In this table you will find 6 crystals of space group C222_1. I computed their minimum direct gaps with HSE06, running VASP 6.6.1. For the structures I relied on a prior relaxation with PBE, a separate method from the one behind these numbers. The column with the mean atomic mass needs no calculation, since the formula already fixes it.

```
crystal  mean atomic mass (u)  minimum direct gap (eV)
SiCO4                      17                    8.375
SiO2                       20                    7.340
SiGeO4                     27                    5.957
GeO2                       35                    5.001
SnSiO4                     35                    4.745
BaTiO3                     47                    3.625
```

If we sort the table by minimum direct gap, BaTiO3 comes at one end with 3.625 eV and SiCO4 at the other with 8.375 eV. Where the minimum direct gap is larger, the mean atomic mass is mostly lower.